### Ionisation energy, band gap and electron affinity of films with (11-20) faces

This entry holds the ionisation energy, band gap and electron affinity of 7 films with (11-20) faces, as calculated with BLYP in VASP. All structures had first been relaxed using PBEsol.

\begin{tabular}{lrrrrr}
\hline
crystal & crystal structure & film & ionisation energy (eV) & band gap (eV) & electron affinity (eV) \\
\hline
SnGeSiC(11-20) & R3m & 7.5 Å & 4.23 & 0.19 & 4.048 \\
GeS(11-20) & R3m & 16.9 Å & 4.36 & 0.68 & 3.675 \\
GeTe(11-20) & R3m & 12.5 Å & 4.38 & 0.64 & 3.744 \\
ZnSnSbAs(11-20) & R3m & 4.3 Å & 4.58 & 0.60 & 3.971 \\
GaInTe2(11-20) & R-3m & 4.2 Å & 4.95 & 0.49 & 4.452 \\
AlAuTe2(11-20) & P3m1 & 8.8 Å & 4.96 & 1.14 & 3.825 \\
In2AsP(11-20) & P3m1 & 4.2 Å & 5.14 & 1.81 & 3.325 \\
\hline
\end{tabular}

In2AsP(11-20) has the largest band gap here, at 1.81 eV, and SnGeSiC(11-20) the smallest, at 0.19 eV. Crystals with a larger electron affinity tend to have a smaller band gap, though not in every case. GaInTe2(11-20) and SnGeSiC(11-20) go against this tendency. GaInTe2(11-20) has the larger electron affinity (4.452 eV against 4.048 eV), yet its band gap is larger (0.49 eV against 0.19 eV). The mean band gap is 0.50 eV for the 3 crystals that contain germanium and 1.01 eV for the rest.